**Calculated ionisation energy, minimum direct gap and electron affinity across films with (001) faces that contain chlorine**

We computed ionisation energy, minimum direct gap and electron affinity with PBE0@PBE in GPAW for 7 films with (001) faces that contain chlorine, and the table gives the results. The structures used here had already been relaxed with PBEsol.

| crystal | crystal structure | film | ionisation energy (eV) | minimum direct gap (eV) | electron affinity (eV) |
|---|---|---|---|---|---|
| RbCl(001) | rock salt | 19.6 Å | 7.465 | 6.8 | 0.63 |
| KCl(001) | rock salt | 12.5 Å | 7.662 | 7.0 | 0.63 |
| KAgCl2(001) | – | 11 Å, K at the surface | 4.534 | 5.5 | 0.78 |
| NaAgCl2(001) | – | 11 Å, Na at the surface | 6.169 | 5.6 | 2.15 |
| LiAgCl2(001) | – | 11 Å, Li at the surface | 6.831 | 5.7 | 2.55 |
| AgCl(001) | rock salt | 16.3 Å | 6.880 | 4.6 | 3.66 |
| Hg2P3Cl(001) | C2/c | 11.2 Å | 5.728 | 1.2 | 4.61 |

Of all entries, KCl(001) has the largest minimum direct gap, at 7.0 eV, and Hg2P3Cl(001) the smallest, at 1.2 eV. As a rule, crystals with a larger electron affinity here have a smaller minimum direct gap, though not every pair follows it. Look at LiAgCl2(001) and KAgCl2(001) to see that the rule is not strict: LiAgCl2(001) has a larger electron affinity (2.55 eV against 0.78 eV), but a larger minimum direct gap (5.7 eV against 5.5 eV).